We use SevenNet with SevenNet-l3i5 to calculate the maximum shift of a host atom and defect formation energy of 15 aluminium interstitials. The table shows the results.

| crystal | crystal structure | defect | max. shift of a host atom (Å) | defect formation energy (eV) |
|---|---|---|---|---|
| Hf4Al2CN | P-3m1 | Al interstitial, cell of 33 atoms | 0.873 | -0.054 |
| AlGa2Sb2As | Cm | Al interstitial, cell of 37 atoms | 2.600 | 1.048 |
| AlGaInN3 | P3m1 | Al interstitial, cell of 37 atoms | 1.735 | 1.269 |
| AlAs | NiAs type | Al interstitial, cell of 73 atoms | 0.436 | 1.928 |
| AlCuSe2 | I-42d | Al interstitial, cell of 33 atoms | 2.033 | 2.243 |
| AlGa2AsP2 | P3m1 | Al interstitial, cell of 25 atoms | 0.151 | 2.346 |
| Al2AsP | R3m | Al interstitial, cell of 29 atoms | 0.225 | 2.382 |
| Al4InP5 | R3m | Al interstitial, cell of 31 atoms | 0.143 | 2.411 |
| Al4SiO8 | C2/m | Al interstitial, cell of 27 atoms | 1.673 | 2.993 |
| Hf2Al3 | Fdd2 | Al interstitial, cell of 31 atoms | 0.992 | 3.188 |
| AlIn2N3 | Cmc2_1 | Al interstitial, cell of 37 atoms | 1.208 | 3.912 |
| Al3InO6 | R3 | Al interstitial, cell of 41 atoms | 0.505 | 4.844 |
| GaAlN2 | P3m1 | Al interstitial, cell of 37 atoms | 1.393 | 5.883 |
| Al5GaN6 | Cm | Al interstitial, cell of 37 atoms | 1.069 | 7.387 |
| AlF3 | R-3c | Al interstitial, cell of 33 atoms | 0.260 | 19.606 |

At 19.606 eV, the defect formation energy of the Al interstitial in AlF3 is the highest defect formation energy in the table. The lowest defect formation energy belongs to the Al interstitial in Hf4Al2CN, with -0.054 eV. We find no clear connection between the defect formation energy and the maximum shift of a host atom of these crystals.

The defects are neutral, and their energies are for atoms exchanged with the pure elements.